### Change in volume per atom, maximum gap near the Fermi level and distance to the site's neighbours computed for point defects in crystals that contain tellurium

The table listed the change in volume per atom, maximum gap near the Fermi level and distance to the site's neighbours of 10 point defects in crystals that contain tellurium, calculated with PBE in GPAW 26.7.0.

| crystal | crystal structure | defect | change in volume (%) | max. gap near the Fermi level (eV) | mean distance to neighbours (Å) |
|---|---|---|---|---|---|
| WTeO6 | R-3 | Nb-doped, +1% biaxial strain in the (0001) plane, cell of 32 atoms | 1.02 | 1.630 | 1.959 |
| ZnTe | zinc blende | 12.5% As | −3.24 | 1.109 | 2.447 |
| Zn2Cd4Te3Se3 | Cm | 12.5% Al | −0.28 | 0.461 | 2.544 |
| MgCd5Te3S3 | Pm | 20% Al | 0.28 | 0.724 | 2.606 |
| ZnCdTe2 | P3m1 | 25% As | −5.63 | 0.370 | 2.623 |
| Zn2TeSe | P-4m2 | Bi-doped, cell of 32 atoms | 0.55 | 0.470 | 2.663 |
| ZnCd3Te4 | P-43m | Se-doped, cell of 32 atoms | −1.21 | 0.663 | 2.668 |
| CdTe | R3m | 25% Cl, +1% biaxial strain in the (111) plane | 0.50 | 0.487 | 2.841 |
| GeSnTeSe | R3m | Br-doped, cell of 28 atoms | −0.43 | 0.425 | 3.022 |
| Te2Se | C2 | I-doped, cell of 27 atoms | −1.06 | 0.210 | 3.225 |

Of the crystals listed, I-doped Te2Se had the largest distance to the site's neighbours, 3.225 Å, and Nb-doped WTeO6 had the smallest distance to the site's neighbours, 1.959 Å. A larger distance to the site's neighbours mostly went together with a smaller maximum gap near the Fermi level.

An exception was Se-doped ZnCd3Te4: its distance to the site's neighbours of 2.668 Å was larger than the 2.544 Å of Zn2Cd4Te3Se3 with 12.5% Al, yet its maximum gap near the Fermi level, 0.663 eV, was larger than that of Zn2Cd4Te3Se3 with 12.5% Al, 0.461 eV. CdTe with 25% Cl and ZnCdTe2 with 25% As likewise did not follow the tendency: with 2.841 Å against 2.623 Å, CdTe with 25% Cl had the larger distance to the site's neighbours, while its maximum gap near the Fermi level was larger, at 0.487 eV against 0.370 eV for ZnCdTe2 with 25% As. Taken separately, the 4 crystals that contain selenium averaged 2.864 Å in distance to the site's neighbours, while the others averaged 2.524 Å.